Table of electron affinity, ionisation energy and band gap for films that contain zinc

The following table gives the electron affinity, ionisation energy and band gap for 11 films that contain zinc. The values are results of HSE06 calculations run in VASP 6.6.1. The geometries were not optimized with the present method. They had been relaxed with PBE in advance.

```
crystal           crystal structure    film  electron affinity (eV)  ionisation energy (eV)  band gap (eV)
ZnGeP2(110)                   I-42d   5.8 Å                     4.9                   5.866          0.918
ZnGeN2(11-20)                   R3m   6.4 Å                     4.7                   6.360          1.688
ZnSnSb2(110)                  I-42d   6.8 Å                     4.6                   4.912          0.326
ZnO(10-10)                 wurtzite  11.4 Å                     4.5                   6.944          2.445
ZnHg2SeS2(11-20)               P3m1   6.2 Å                     4.3                   6.260          1.997
ZnCdSeS(11-20)                 P3m1   8.2 Å                     3.7                   6.493          2.781
Zn3Te2S(100)                  I-4m2   6.3 Å                     3.5                   5.762          2.300
MgZnTe2(100)                 Pmn2_1   8.9 Å                     3.1                   6.156          3.106
MgZnO2(110)                  P4/mmm   6.4 Å                     2.9                   5.576          2.690
ZnS(11-20)                      R3m   3.8 Å                     2.8                   6.971          4.167
ZnTe(110)               zinc blende   4.4 Å                     2.8                   5.939          3.181
```

Of all crystals listed, ZnS(11-20) shows the largest band gap (4.167 eV). At the other end of the range stands ZnSnSb2(110), with 0.326 eV. The electron affinity and the band gap show a broad tendency to run in opposite directions. Crystals with a larger electron affinity mostly have a smaller band gap. A counterexample is provided by ZnGeP2(110) and ZnSnSb2(110). The former has the larger electron affinity, 4.9 eV as opposed to 4.6 eV, but the larger band gap, 0.918 eV as opposed to 0.326 eV.